Results for crystals that contain cadmium: formation energy, minimum direct gap and mean nearest-neighbour distance

This table collects calculated values of formation energy, minimum direct gap and mean nearest-neighbour distance for 10 crystals that contain cadmium. The calculations used r2SCAN as implemented in VASP. The column of mean atomic masses is taken from the formulas rather than computed. Such calculations cannot establish that all of these crystals can be made. Some of them have only been described on paper.

| crystal | structure | formation energy (eV/atom) | minimum direct gap (eV) | mean atomic mass (u) | mean nearest-neighbour distance (Å) |
|---|---|---|---|---|---|
| CdS | P4_2/mnm | -0.759 | 1.7 | 72.23 | 2.5181 |
| ZnCd7Se8 | P3m1 | -0.751 | 1.1 | 92.75 | 2.6178 |
| CdPbO3 | R-3 | -1.149 | 0.3 | 73.52 | 2.1730 |
| Zn2Cd3HgTe6 | Cm | -0.483 | 0.8 | 119.51 | 2.7306 |
| Cd3SeS2 | Cmc2_1 | -0.781 | 1.4 | 80.05 | 2.5662 |
| Ca2CdGeO5 | Pmm2 | -2.170 | 2.2 | 38.35 | 1.9751 |
| Mg2BeCd2HgTe6 | Pm | -0.613 | 1.5 | 104.05 | 2.6895 |
| Sc2CdO4 | I-4 | -2.822 | 3.5 | 38.05 | 2.0182 |
| Zn3CdTe4 | P-43m | -0.555 | 1.5 | 102.37 | 2.6794 |
| Cd6HgTe6Se | Cm | -0.531 | 0.8 | 122.83 | 2.7886 |

Of all crystals in the table, Cd6HgTe6Se has the largest mean nearest-neighbour distance, at 2.7886 Å. The smallest mean nearest-neighbour distance belongs to Ca2CdGeO5, at 1.9751 Å. Where the mean atomic mass is higher, the mean nearest-neighbour distance is usually larger too. One exception is CdPbO3. Its mean atomic mass of 73.52 u exceeds the 72.23 u of CdS, but its mean nearest-neighbour distance (2.1730 Å) is smaller than that of CdS (2.5181 Å).